Listed below are 10 films that contain antimony with their electron affinity, surface energy and minimum direct gap, as computed with PBE in VASP.

| crystal | crystal structure | film | electron affinity (eV) | surface energy (J/m²) | minimum direct gap (eV) |
|---|---|---|---|---|---|
| Ga6Sb3AsP2(10-10) | P31m | 6.2 Å | 4.55 | 0.413 | 0.9 |
| AlIn4Sb3As2(11-20) | R3m | 6.8 Å | 4.43 | 0.418 | 0.6 |
| In4SbAs3(11-20) | P3m1 | 11.1 Å | 4.23 | 0.330 | 0.6 |
| AlGa4Sb5(11-20) | R3m | 8.8 Å | 3.98 | 0.459 | 0.9 |
| CsSbF6(11-20) | R-3 | 4.1 Å | 3.98 | 0.074 | 5.3 |
| Al2Ga3Sb5(100) | I-4m2 | 4.4 Å | 3.95 | 0.401 | 1.0 |
| GaIn4Sb5(010) | Cm | 9.3 Å | 3.90 | 0.347 | 0.7 |
| GaAlSb2(010) | Cm | 4.4 Å | 3.81 | 0.406 | 1.4 |
| Al4SbAs2P(11-20) | P3m1 | 4.1 Å | 3.72 | 0.487 | 2.0 |
| CaZn2Sb2(10-11) | P-3m1 | 13.8 Å | 3.62 | 0.279 | 0.5 |

The electron affinity is largest for Ga6Sb3AsP2(10-10), at 4.55 eV, and smallest for CaZn2Sb2(10-11), at 3.62 eV. For these crystals, the minimum direct gap and the electron affinity appear unrelated. The 4 crystals in the table that contain arsenic differ in mean electron affinity from the others: 4.23 eV compared with 3.87 eV.